## Effective hole mass and band gap computed for crystals of space group Cmm2

This table contains calculated values of effective hole mass and band gap for 7 crystals of space group Cmm2. The calculations used PBE and were carried out in VASP 6.6.1. The column for mean atomic mass is derived from the composition alone. As is usual for PBE, the calculated band gaps are expected to be smaller than measured ones. Synthesizability is outside the scope of these calculations, and some of the crystals exist only on paper.

```json
[
  {"crystal": "Zn3CdTeSe2S", "hole mass (mₑ)": 0.21, "mean atomic mass (u)": 78.3, "band gap (eV)": 0.8},
  {"crystal": "ZrAg2PbTe4", "hole mass (mₑ)": 0.38, "mean atomic mass (u)": 128.1, "band gap (eV)": 1.0},
  {"crystal": "TaNbTl6Se4S4", "hole mass (mₑ)": 0.62, "mean atomic mass (u)": 121.5, "band gap (eV)": 1.9},
  {"crystal": "NbCu3Se2S2", "hole mass (mₑ)": 0.69, "mean atomic mass (u)": 63.2, "band gap (eV)": 1.5},
  {"crystal": "ZrSn2Pb3O9", "hole mass (mₑ)": 0.82, "mean atomic mass (u)": 72.9, "band gap (eV)": 2.2},
  {"crystal": "YAlGa2N4", "hole mass (mₑ)": 1.44, "mean atomic mass (u)": 38.9, "band gap (eV)": 1.6},
  {"crystal": "Hf2GeSnO8", "hole mass (mₑ)": 1.87, "mean atomic mass (u)": 56.4, "band gap (eV)": 2.3}
]
```

Crystals with a larger effective hole mass mostly have a larger band gap as well. Compare NbCu3Se2S2 (effective hole mass 0.69 mₑ, band gap 1.5 eV) with TaNbTl6Se4S4 (effective hole mass 0.62 mₑ, band gap 1.9 eV). Here the crystal with the larger effective hole mass has the smaller band gap.